Given below are transverse speed of sound and Young's modulus of 10 crystals of space group Cmme, as calculated with PET-OMat-S using UPET.

| crystal | transverse speed of sound (km/s) | Young's modulus (GPa) |
|---|---|---|
| ScGeBiTe4 | 1.914 | 58 |
| LiSbSe2 | 2.229 | 64 |
| Mg3SbAs | 2.614 | 58 |
| HfCoPtSi2 | 2.671 | 208 |
| HfCoPdSi2 | 2.790 | 187 |
| Al2CuRu | 2.913 | 153 |
| ScGeSbS4 | 2.940 | 86 |
| HfCoNiSi2 | 3.039 | 210 |
| MnFeCo | 3.084 | 196 |
| VMoGe4 | 3.721 | 265 |

For the series HfCoNiSi2 210 GPa, HfCoPdSi2 187 GPa, HfCoPtSi2 208 GPa, one element moves down its group each time. The Young's modulus changes direction along the way. A higher Young's modulus mostly goes with a higher transverse speed of sound here. Compare HfCoPtSi2 (Young's modulus 208 GPa, transverse speed of sound 2.671 km/s) with ScGeSbS4 (Young's modulus 86 GPa, transverse speed of sound 2.940 km/s). HfCoPtSi2 has the higher Young's modulus, yet the lower transverse speed of sound. Averaged over the 3 crystals that contain antimony, the Young's modulus is 69 GPa. Over the remaining crystals it is 182 GPa.